Crystals that contain sulfur compared by transverse speed of sound and elastic constant C33

The table below gives the transverse speed of sound and elastic constant C33 of 8 crystals that contain sulfur, calculated with PBEsol in VASP 6.6.1.

```
crystal	transverse speed of sound (km/s)	C33 (GPa)
CdSiCS (P3m1)	3.6	328.20
CsCrS2 (R-3m)	2.8	115.60
Zn3HgTe2S2 (P3m1)	1.8	112.40
CaAg2S2 (P-3m1)	2.4	104.10
Zn5CdTe5S (P3m1)	1.9	101.35
Hg2SeS (P3m1)	1.4	87.92
ZnHg2S3 (I-4m2)	1.7	83.70
NaPt2S3 (R-3m)	1.6	39.94
```

In most cases, going to a crystal with a higher elastic constant C33 also brings a higher transverse speed of sound. A counterexample is Zn3HgTe2S2, which has a higher elastic constant C33 than CaAg2S2 (112.40 GPa against 104.10 GPa) and still a transverse speed of sound that is lower (1.8 km/s against 2.4 km/s). The transverse speed of sound runs from 1.4 km/s for Hg2SeS up to 3.6 km/s for CdSiCS.